This table contains the work function and density of states near the Fermi level of 11 films with (11-20) faces. All values were obtained from calculations with PBE in VASP. The calculations were performed on crystal structures that had first been relaxed with PBEsol.

```
crystal	crystal structure	film	work function (eV)	DOS within 0.2 eV of the Fermi level (states/eV per atom)
Ti(11-20)	P6/mmm	4.5 Å	3.912	2.2
ZrHf(11-20)	WC type	11.1 Å	3.070	1.0
Ta2C(11-20)	CdI2 type	6.2 Å	3.607	1.0
CdCuSe2(11-20)	R3m	6.0 Å	5.468	0.9
MoP(11-20)	WC type	6.4 Å	4.535	0.8
TiNbAlC(11-20)	P-6m2	7.6 Å	3.438	0.6
Ta2AlC(11-20)	R-3m	9.2 Å	3.805	0.5
TaC(11-20)	WC type	6.0 Å	3.924	0.5
W2SiC(11-20)	P-6m2	7.4 Å	4.439	0.5
ZrNb3C4(11-20)	R-3m	6.4 Å	3.782	0.4
NbSiC2(11-20)	R3m	9.6 Å	3.930	0.3
```

The density of states near the Fermi level ranges from 0.3 states/eV per atom for NbSiC2(11-20) to 2.2 states/eV per atom for Ti(11-20). Within this table, the work function and the density of states near the Fermi level show no clear relation to each other. Separating the 7 crystals that contain carbon from the remainder gives mean values of the density of states near the Fermi level of 0.5 states/eV per atom and 1.2 states/eV per atom, respectively. In work function, Ti(11-20) and NbSiC2(11-20) are almost equal, at 3.912 eV and 3.930 eV. In density of states near the Fermi level, by contrast, they differ distinctly, at 2.2 states/eV per atom and 0.3 states/eV per atom.